Minimum optical phonon frequency and Fermi velocity for a set of crystals of space group P4/mmm

Listed are 15 crystals of space group P4/mmm together with their minimum optical phonon frequency and Fermi velocity. The numbers come from calculations with r2SCAN, run in the unnamed code. The mean atomic mass is not a calculated result. It follows directly from the chemical formula.

| crystal | min. optical phonon at Γ (cm⁻¹) | mean Fermi velocity (×10⁵ m/s) | mean atomic mass (u) |
|---|---|---|---|
| AgAu | 92.3 | 12.60 | 152 |
| Al2PtRh | 104.8 | 6.18 | 88 |
| Ru2WMo | 119.4 | 5.39 | 120 |
| Li2MgBi | 124.3 | 8.89 | 62 |
| TaNb3 | 99.6 | 5.01 | 115 |
| RuMo | 156.7 | 6.16 | 99 |
| ZrHfCO | 161.3 | 7.79 | 74 |
| NbRhIr2 | 136.1 | 6.41 | 145 |
| NbAl2Ir | 105.8 | 5.10 | 85 |
| TiAl2W | 118.9 | 3.44 | 71 |
| Ta2AlCu | 95.3 | 3.76 | 113 |
| AlCu2Mo | 150.5 | 6.78 | 63 |
| Eu2TeS | 46.8 | 1.39 | 116 |
| ZnCdPt2 | 73.0 | 11.06 | 142 |
| Ta3Nb | 97.8 | 5.28 | 159 |

At 12.60 ×10⁵ m/s, AgAu tops the table in Fermi velocity, while Eu2TeS sits at the bottom with 1.39 ×10⁵ m/s. In this table the Fermi velocity and the minimum optical phonon frequency show no clear relation to each other.